**The Young's modulus, elastic constant C13 and elastic constant C33 of crystals that contain carbon from calculation**

We calculated the Young's modulus, elastic constant C13 and elastic constant C33 of 12 crystals that contain carbon with PET-OMat-S in UPET. The table collects the results.

```json
[
  {"crystal": "La4TiAs4C", "structure": "P-6m2", "Young's modulus (GPa)": 30.5, "C13 (GPa)": 18, "C33 (GPa)": 81.7},
  {"crystal": "GePb2C", "structure": "P6_3mc", "Young's modulus (GPa)": 37.9, "C13 (GPa)": 39, "C33 (GPa)": 69.0},
  {"crystal": "Si3Ge5Pb3C", "structure": "P3m1", "Young's modulus (GPa)": 68.2, "C13 (GPa)": 36, "C33 (GPa)": 95.9},
  {"crystal": "Ge4SnC", "structure": "P3m1", "Young's modulus (GPa)": 70.2, "C13 (GPa)": 39, "C33 (GPa)": 125.5},
  {"crystal": "Ti4AlInC2", "structure": "P-6m2", "Young's modulus (GPa)": 235.0, "C13 (GPa)": 51, "C33 (GPa)": 263.4},
  {"crystal": "Hf2Ti4C5", "structure": "R-3m", "Young's modulus (GPa)": 239.8, "C13 (GPa)": 132, "C33 (GPa)": 280.4},
  {"crystal": "Ta2AlC", "structure": "R3m", "Young's modulus (GPa)": 279.2, "C13 (GPa)": 129, "C33 (GPa)": 300.5},
  {"crystal": "Nb4V2C3N3", "structure": "P3m1", "Young's modulus (GPa)": 294.1, "C13 (GPa)": 192, "C33 (GPa)": 431.9},
  {"crystal": "Ta3Al4C6", "structure": "R-3m", "Young's modulus (GPa)": 334.4, "C13 (GPa)": 108, "C33 (GPa)": 401.6},
  {"crystal": "Zr2CN", "structure": "P4/mmm", "Young's modulus (GPa)": 390.3, "C13 (GPa)": 106, "C33 (GPa)": 485.6},
  {"crystal": "Ti2Mo2CN3", "structure": "P3m1", "Young's modulus (GPa)": 426.7, "C13 (GPa)": 177, "C33 (GPa)": 658.3},
  {"crystal": "NbW2C2N", "structure": "P3m1", "Young's modulus (GPa)": 586.9, "C13 (GPa)": 161, "C33 (GPa)": 823.9}
]
```

Among these crystals, NbW2C2N has the highest Young's modulus, at 586.9 GPa, and La4TiAs4C the lowest Young's modulus, at 30.5 GPa. In general, the elastic constant C33 is higher for crystals whose Young's modulus is higher. One exception is GePb2C, whose Young's modulus (37.9 GPa) is higher than that of La4TiAs4C (30.5 GPa) while its elastic constant C33 (69.0 GPa) is lower than that of La4TiAs4C (81.7 GPa). The 4 crystals that contain nitrogen have a mean Young's modulus of 424.5 GPa, the others one of 161.9 GPa.